## Table of maximum atomic spin moment and maximum gap near the Fermi level for germanium-doped crystals

Table below has 6 germanium-doped crystals. Columns: maximum atomic spin moment and maximum gap near the Fermi level. All values calculated with HSE06@PBE in GPAW. Before these runs, all structures were relaxed with PBEsol.

```json
[
  {"crystal": "LiAlO2", "crystal structure": "R-3m", "defect": "Ge-doped, +1% biaxial strain in the (0001) plane, cell of 52 atoms", "max. spin moment of an atom (μB)": 0.27, "max. gap near the Fermi level (eV)": 4.43},
  {"crystal": "Al2O3", "crystal structure": "R-3c", "defect": "Ge-doped, cell of 40 atoms", "max. spin moment of an atom (μB)": 0.28, "max. gap near the Fermi level (eV)": 4.26},
  {"crystal": "LuAl3O6", "crystal structure": "R3", "defect": "Ge-doped, cell of 40 atoms", "max. spin moment of an atom (μB)": 0.25, "max. gap near the Fermi level (eV)": 3.43},
  {"crystal": "Si3N4", "crystal structure": "P31c", "defect": "Ge-doped, cell of 28 atoms", "max. spin moment of an atom (μB)": 0.18, "max. gap near the Fermi level (eV)": 2.45},
  {"crystal": "LaB2ClO4", "crystal structure": "P-1", "defect": "Ge-doped, cell of 32 atoms", "max. spin moment of an atom (μB)": 0.22, "max. gap near the Fermi level (eV)": 3.26},
  {"crystal": "AlBN2", "crystal structure": "Pmc2_1", "defect": "Ge-doped, cell of 32 atoms", "max. spin moment of an atom (μB)": 0.10, "max. gap near the Fermi level (eV)": 2.23}
]
```

For maximum gap near the Fermi level, Ge-doped LiAlO2 is at the top with 4.43 eV and Ge-doped AlBN2 at the bottom with 2.23 eV. Crystals with a larger maximum atomic spin moment mostly have a larger maximum gap near the Fermi level too. Not without exceptions. One case that does not fit: Ge-doped Al2O3 against Ge-doped LiAlO2. The maximum atomic spin moment of Ge-doped Al2O3 is larger (0.28 μB against 0.27 μB). Its maximum gap near the Fermi level is smaller (4.26 eV against 4.43 eV).